The effective electron mass, formation energy and effective hole mass of crystals of space group Amm2

Here we have 10 crystals of space group Amm2. For each one the table gives the effective electron mass, formation energy and effective hole mass. These are calculated values, from r2SCAN runs in VASP.

| crystal | electron mass (mₑ) | formation energy (eV/atom) | hole mass (mₑ) |
|---|---|---|---|
| Ta2NbTl3B2O12 | 0.73 | -2.5069 | 1.1 |
| TaPb2BiO6 | 0.55 | -1.8604 | 0.6 |
| Sc6AlGa3N10 | 0.29 | -1.4442 | 0.3 |
| Sc2Al3GaN6 | 0.44 | -1.4006 | 0.5 |
| Mg2Cd2TeSeS2 | 0.20 | -1.0568 | 0.5 |
| Cd4TeSeS2 | 0.11 | -0.6938 | 0.3 |
| AlCd2AgTe4 | 0.11 | -0.4698 | 0.3 |
| Al2Ga2SbAs3 | 0.09 | -0.4321 | 0.2 |
| Si3SnC4 | 0.29 | 0.0284 | 0.4 |
| Si22SnC | 0.27 | 0.0793 | 0.2 |

There is a trend here. As the effective electron mass goes up, the effective hole mass tends to go up too. Expect some exceptions. Not every pair follows the trend. For Sc6AlGa3N10 the effective electron mass is 0.29 mₑ and the effective hole mass is 0.3 mₑ. For Mg2Cd2TeSeS2 they are 0.20 mₑ and 0.5 mₑ. So Sc6AlGa3N10 has the larger effective electron mass, but its effective hole mass is smaller.